The table lists the distance to the site's neighbours and change in volume per atom of 6 bismuth-doped crystals, calculated with r2SCAN+D4 in the unnamed code.

| crystal | crystal structure | defect | mean distance to neighbours (Å) | change in volume (%) |
|---|---|---|---|---|
| Ga2TeSe2 | I4_1md | Bi-doped, cell of 30 atoms | 2.7104 | 0.114 |
| In4TeSeS2 | P3m1 | Bi-doped, −1.5% biaxial strain in the (0001) plane, cell of 32 atoms | 2.8875 | 0.695 |
| Cs2TeCl6 | Fm-3m | Bi-doped, cell of 36 atoms | 2.6375 | -0.143 |
| Al2Ga2Se3S | P3m1 | Bi-doped, cell of 48 atoms | 2.7174 | 1.363 |
| ZnAg2SiTe4 | I-4 | Bi-doped, cell of 40 atoms | 2.9418 | 2.340 |
| MgSe | zinc blende | Bi-doped, cell of 54 atoms | 2.7971 | 1.360 |

As a tendency, the distance to the site's neighbours is larger where the change in volume per atom is larger. Bi-doped Al2Ga2Se3S and Bi-doped In4TeSeS2 go against it. Although the change in volume per atom of Bi-doped Al2Ga2Se3S (1.363 %) is larger than that of Bi-doped In4TeSeS2 (0.695 %), its distance to the site's neighbours (2.7174 Å) is smaller than the 2.8875 Å of Bi-doped In4TeSeS2. At 2.9418 Å, the distance to the site's neighbours of Bi-doped ZnAg2SiTe4 is the largest. At 2.6375 Å, that of Bi-doped Cs2TeCl6 is the smallest.